These are calculated values, not measured ones: maximum atomic spin moments for 7 crystals that contain caesium, computed with LDA using FLEUR MaX-R8.1. Before these calculations, the structures had been relaxed with PBEsol. The mean atomic mass column needs no calculation, since it is fixed by the formula.

| crystal | structure | max. spin moment of an atom (μB) | mean atomic mass (u) |
|---|---|---|---|
| Cs2DyCuCl6 | Fm-3m | 4.73 | 70.5 |
| Cs2KHoCl6 | Fm-3m | 3.81 | 68.3 |
| CsVBr3 | P6_3/mmc | 1.91 | 84.7 |
| CsMn2P2 | I4/mmm | 1.57 | 60.9 |
| CsNiCl3 | P6_3/mmc | 1.40 | 59.6 |
| CsVMo2O8 | P-3m1 | 1.36 | 42.0 |
| CsCuCl3 | P6_3/mmc | 0.00 | 60.6 |

CsCuCl3 sits at the low end with a maximum atomic spin moment of 0.00 μB, and Cs2DyCuCl6 at the high end with 4.73 μB. There is a tendency for the maximum atomic spin moment to be larger where the mean atomic mass is higher. CsVBr3 has a higher mean atomic mass than Cs2DyCuCl6 (84.7 u vs. 70.5 u), yet the maximum atomic spin moment of CsVBr3 is smaller: 1.91 μB vs. 4.73 μB.